### Point defects in crystals that contain nitrogen: outward shift of the neighbours, maximum shift of a host atom and defect formation energy from calculation

Using UPET, the outward shift of the neighbours, maximum shift of a host atom and defect formation energy of the 8 point defects in crystals that contain nitrogen collected in this table were computed with PET-MAD-S 1.6.

| crystal | crystal structure | defect | mean outward shift of neighbours (Å) | max. shift of a host atom (Å) | defect formation energy (eV) |
|---|---|---|---|---|---|
| Sc2AlGa2N5 | R-3m | Sc-on-Al antisite, cell of 40 atoms | 0.077 | 0.079 | −1.1 |
| ScInN2 | R-3m | N vacancy (next to 6 In), cell of 31 atoms | −0.030 | 0.031 | 1.6 |
| Nb3CN2 | Amm2 | C vacancy, cell of 29 atoms | 0.025 | 0.040 | 1.8 |
| TaWN2 | P3m1 | N vacancy (next to 3 Ta and 1 W), +0.8% biaxial strain in the (0001) plane, cell of 31 atoms | 0.080 | 0.706 | 2.2 |
| HfTaN2 | Amm2 | Hf vacancy (site 1 of 2), cell of 35 atoms | 0.080 | 0.092 | 2.7 |
| ZrTiN2 | P4/mmm | N vacancy (next to 4 Ti and 2 Zr), cell of 31 atoms | 0.053 | 0.082 | 2.8 |
| Al5Ga2InN8 | P-42m | In-on-Al antisite (site 2 of 2), cell of 32 atoms | 0.190 | 0.192 | 3.8 |
| ZrHf7C4N4 | Fmm2 | Hf vacancy (site 4 of 5), cell of 31 atoms | 0.101 | 0.121 | 4.5 |

Among these crystals, the In-on-Al antisite in Al5Ga2InN8 has the largest outward shift of the neighbours, 0.190 Å, and the N vacancy in ScInN2 the smallest outward shift of the neighbours, −0.030 Å. Crystals with a larger maximum shift of a host atom tend to have a larger outward shift of the neighbours as well. An exception is the N vacancy in TaWN2: its maximum shift of a host atom (0.706 Å) is larger than that of the Hf vacancy in ZrHf7C4N4 (0.121 Å), yet its outward shift of the neighbours, 0.080 Å, is smaller than that of the Hf vacancy in ZrHf7C4N4 (0.101 Å). The defects are neutral, and their energies refer to atoms exchanged with the pure elements.